Calculated values of minimum direct gaps, crystals of space group Cmmm that contain oxygen

For 7 crystals of space group Cmmm that contain oxygen, the minimum direct gaps were calculated with SCAN in VASP. The results are given below. The calculations use geometries relaxed earlier with PBEsol. The column for mean atomic mass is derived from the formula of each crystal and involves no calculation.

```
crystal,mean atomic mass (u),minimum direct gap (eV)
Ba2SrHf3O9,69.45,4.387
ZrSnO4,45.66,2.726
HfSn3O8,55.22,2.440
SrLi2TaNbO7,40.61,2.281
Ti3SiO8,24.97,1.986
SiSn3O8,42.68,1.894
TiSiO4,23.32,1.520
```

Across the table, Ba2SrHf3O9 is at the top end of the minimum direct gap range with 4.387 eV, and TiSiO4 is at the bottom end with 1.520 eV. In general, a larger minimum direct gap goes with a higher mean atomic mass in this table. One exception is ZrSnO4 compared with HfSn3O8. Its minimum direct gap of 2.726 eV exceeds the 2.440 eV of HfSn3O8, while its mean atomic mass of 45.66 u is lower than the 55.22 u of HfSn3O8. The 3 crystals that contain silicon have a mean minimum direct gap of 1.800 eV, against 2.958 eV for the others.